We now look at 15 crystals that contain tin. Their shear modulus, maximum zone-centre phonon frequency without LO shift and minimum optical phonon frequency, as given below, come from PET-OMat-S calculations carried out in UPET.

| crystal | structure | shear modulus (GPa) | max. phonon at Γ, no LO shift (cm⁻¹) | min. optical phonon at Γ (cm⁻¹) |
|---|---|---|---|---|
| GaSn2Pb2 | P2/c | 8.80 | 138.43 | 20.6 |
| MnZnSn2O6 | R3 | 44.11 | 577.74 | 104.6 |
| Mn3Fe3Sn2N2 | P-4m2 | 47.11 | 542.71 | 78.9 |
| Mn6GaSn | P-6m2 | 48.77 | 281.69 | 110.7 |
| KSnF3 | cubic perovskite | 14.23 | 123.42 | -151.3 |
| Co3Ni3Sn4S4 | Cm | 43.35 | 403.92 | 62.6 |
| AuSnTeSe | R3m | 13.33 | 133.48 | 64.1 |
| NiPdSn2 | Pmn2_1 | 29.93 | 198.60 | 72.9 |
| In4Au3Sn2 | P-3m1 | 14.25 | 119.38 | 26.6 |
| Si7Sn | P-43m | 50.80 | 474.14 | 97.6 |
| Si3Sn | P3m1 | 41.11 | 444.10 | 73.9 |
| LiAlSn2P4 | I-4 | 29.85 | 443.14 | 86.8 |
| HfSnS4 | P2_1/c | 32.91 | 374.37 | 39.1 |
| La2ZnCu2Sn | Pc | 19.46 | 213.05 | 33.0 |
| NiCuAg4Sn2 | P-4m2 | 17.49 | 169.14 | 52.4 |

Among these crystals, Si7Sn has the highest shear modulus, at 50.80 GPa, and GaSn2Pb2 the lowest shear modulus, at 8.80 GPa. Crystals with a higher shear modulus mostly have a higher maximum zone-centre phonon frequency without LO shift as well, although this is a tendency rather than a strict rule. Not every pair follows this. Although Mn6GaSn has a higher shear modulus than Si3Sn (48.77 GPa against 41.11 GPa), its maximum zone-centre phonon frequency without LO shift is lower (281.69 cm⁻¹ against 444.10 cm⁻¹). If we separate out the 3 crystals that contain manganese, their shear modulus averages 46.66 GPa. For the rest, the average is 26.29 GPa. The shear modulus of NiPdSn2 (29.93 GPa) is close to that of LiAlSn2P4 (29.85 GPa). Their maximum zone-centre phonon frequency without LO shift, however, is quite different, 198.60 cm⁻¹ for NiPdSn2 and 443.14 cm⁻¹ for LiAlSn2P4.

Imaginary phonon frequencies are written in the table as negative numbers. If any appear, the structure cannot be stable in this particular form. Whether every one of these crystals can be made is not something these calculations can answer. Some exist only as calculated structures.